This table collects calculated formation energy, basal-plane phonon-limited resistivity at 300 K and basal-plane Drude plasma energy for 10 crystals that contain molybdenum. The method throughout is r2SCAN, and the program is the unnamed code.

| crystal | formation energy (eV/atom) | basal-plane phonon-limited resistivity at 300 K (μΩ cm) | basal-plane Drude plasma energy (eV) |
|---|---|---|---|
| TaMo (P4/nmm) | −0.138 | 5.8 | 7.6 |
| Ti3Rh2Mo (P4/mmm) | −0.655 | 24.8 | 4.0 |
| Pt3Mo (I4/mmm) | −0.285 | 12.0 | 6.0 |
| Mo2GeC (P-6m2) | 0.001 | 32.5 | 3.5 |
| WMoSiGe (P3m1) | −0.028 | 25.3 | 3.2 |
| TaMo5 (P4/mmm) | −0.093 | 5.4 | 7.4 |
| TaW2Mo3 (P4/mmm) | −0.102 | 4.8 | 7.1 |
| Al5Mo (R32) | −0.264 | 19.8 | 4.0 |
| Pt4Mo (I4/m) | −0.280 | 27.4 | 4.1 |
| Mo2SiP (P-6m2) | −0.507 | 18.6 | 4.5 |

The basal-plane Drude plasma energy ranges from 3.2 eV for WMoSiGe to 7.6 eV for TaMo. The basal-plane Drude plasma energy and the basal-plane phonon-limited resistivity at 300 K tend to run in opposite directions here. Where the basal-plane Drude plasma energy is higher, the basal-plane phonon-limited resistivity at 300 K is mostly lower. One exception is TaMo. Its basal-plane Drude plasma energy is higher than that of TaW2Mo3 (7.6 eV against 7.1 eV), yet its basal-plane phonon-limited resistivity at 300 K is higher (5.8 μΩ cm against 4.8 μΩ cm). A mean basal-plane Drude plasma energy of 7.4 eV is found for the 3 crystals that contain tantalum, against 4.2 eV for all other crystals in the table.